# Table of elastic constant C11, elastic constant C12, volume per atom and entropy at 298 K for crystals with the fluorite structure

The table lists the elastic constant C11, elastic constant C12, volume per atom and entropy at 298 K of 12 crystals with the fluorite structure, calculated with PET-OMAD-S in UPET 0.3.1.

```json
[
  {"crystal": "ScH2", "C11 (GPa)": 154.6, "C12 (GPa)": 66.2, "volume per atom (Å³)": 8.787, "entropy at 298 K (J/(K·mol of atoms))": 9.3},
  {"crystal": "IrSn2", "C11 (GPa)": 173.7, "C12 (GPa)": 92.6, "volume per atom (Å³)": 21.209, "entropy at 298 K (J/(K·mol of atoms))": 39.9},
  {"crystal": "NiSi2", "C11 (GPa)": 215.5, "C12 (GPa)": 125.3, "volume per atom (Å³)": 13.081, "entropy at 298 K (J/(K·mol of atoms))": 21.6},
  {"crystal": "CoSi2", "C11 (GPa)": 278.4, "C12 (GPa)": 152.5, "volume per atom (Å³)": 12.498, "entropy at 298 K (J/(K·mol of atoms))": 19.8},
  {"crystal": "NiGe2", "C11 (GPa)": 159.9, "C12 (GPa)": 82.0, "volume per atom (Å³)": 15.162, "entropy at 298 K (J/(K·mol of atoms))": 33.1},
  {"crystal": "BaCl2", "C11 (GPa)": 48.7, "C12 (GPa)": 23.3, "volume per atom (Å³)": 31.711, "entropy at 298 K (J/(K·mol of atoms))": 42.7},
  {"crystal": "SrBr2", "C11 (GPa)": 61.1, "C12 (GPa)": 14.9, "volume per atom (Å³)": 32.483, "entropy at 298 K (J/(K·mol of atoms))": 47.8},
  {"crystal": "PdGe2", "C11 (GPa)": 124.2, "C12 (GPa)": 98.1, "volume per atom (Å³)": 17.793, "entropy at 298 K (J/(K·mol of atoms))": 39.0},
  {"crystal": "CdF2", "C11 (GPa)": 175.2, "C12 (GPa)": 71.2, "volume per atom (Å³)": 13.052, "entropy at 298 K (J/(K·mol of atoms))": 28.5},
  {"crystal": "PtGe2", "C11 (GPa)": 141.6, "C12 (GPa)": 117.8, "volume per atom (Å³)": 17.974, "entropy at 298 K (J/(K·mol of atoms))": 39.3},
  {"crystal": "SrCl2", "C11 (GPa)": 70.7, "C12 (GPa)": 19.5, "volume per atom (Å³)": 27.466, "entropy at 298 K (J/(K·mol of atoms))": 38.4},
  {"crystal": "SrF2", "C11 (GPa)": 127.7, "C12 (GPa)": 47.2, "volume per atom (Å³)": 15.902, "entropy at 298 K (J/(K·mol of atoms))": 27.6}
]
```

SrBr2 had the highest entropy at 298 K, 47.8 J/(K·mol of atoms), and ScH2 the lowest, 9.3 J/(K·mol of atoms). A higher entropy at 298 K tended to go with a larger volume per atom. A counterexample was PtGe2 compared with SrCl2. Its entropy at 298 K of 39.3 J/(K·mol of atoms) exceeded the 38.4 J/(K·mol of atoms) of SrCl2, but its volume per atom of 17.974 Å³ was smaller than the 27.466 Å³ of SrCl2. Along SrF2 27.6 J/(K·mol of atoms), SrCl2 38.4 J/(K·mol of atoms), SrBr2 47.8 J/(K·mol of atoms), with one element stepping down its group, each step raised the entropy at 298 K.